Using r2SCAN in the unnamed plane-wave code, we obtained the density, formation energy and volume per atom of 11 crystals that contain gold. The table shows them.

| crystal | density (g/cm³) | formation energy (eV/atom) | volume per atom (Å³) |
|---|---|---|---|
| AuBi4 (Ccce) | 11.4 | 0.0882 | 30.1 |
| AuPd2Te6 (P-31m) | 8.6 | -0.2386 | 25.3 |
| YAuSn (P6_3mc) | 9.5 | -0.9276 | 23.5 |
| NaAu4Sb2 (R-3m) | 11.0 | -0.1294 | 22.8 |
| Au5PdSn6 (P-3m1) | 11.1 | -0.1956 | 22.4 |
| AuSn (Cmcm) | 11.8 | -0.0798 | 22.1 |
| CuAuSn2 (P-6m2) | 10.0 | -0.0765 | 20.7 |
| Cu2Au4Pd3Sb3 (P3m1) | 10.9 | 0.0917 | 20.4 |
| HfAu3 (R-3m) | 17.4 | -0.3538 | 18.4 |
| Ag3Au2Pt (C2) | 14.9 | -0.0557 | 16.9 |
| AuBS2 (I-42d) | 7.0 | -0.1492 | 16.0 |

For density, HfAu3 stands at the top with 17.4 g/cm³. AuBS2 stands at the bottom with 7.0 g/cm³. Formation energy and density vary without a clear pattern across the table.